Gathered in the table are 14 crystals that contain iodine, together with their band gaps as calculated with GPAW using revPBE. The crystal structures used here had previously been relaxed with r2SCAN. The mean atomic mass requires no calculation, since it is fixed by the formula of each crystal.

| crystal | structure | mean atomic mass (u) | band gap (eV) |
|---|---|---|---|
| Pt2IN | P-4m2 | 132.8 | 0.00 |
| Cd2AsI | P-6m2 | 106.7 | 0.00 |
| Cs2SnI6 | Fm-3m | 127.3 | 0.29 |
| CsAuI3 | I4/mmm | 142.1 | 0.71 |
| LiAgBi2I8 | C2/m | 129.0 | 0.98 |
| AgBiI4 | Imma | 137.4 | 1.05 |
| Cd2P3I | C2/c | 74.1 | 1.14 |
| Cd4P6ICl | C2 | 66.5 | 1.19 |
| LiBiI4 | Imma | 120.6 | 1.78 |
| TlPbI3 | Cmcm | 158.5 | 2.19 |
| SrTl2PbI6 | C2/m | 146.5 | 2.49 |
| SrTlI3 | Cmcm | 134.5 | 3.48 |
| CaI2 | Pnnm | 98.0 | 3.60 |
| Ca4I5Br3 | Cm | 86.2 | 3.65 |

The mean atomic masses do not follow the band gaps in any recognisable way across these crystals. Averaged over the 3 crystals that contain thallium, the band gap is 2.72 eV, while the other crystals average 1.31 eV.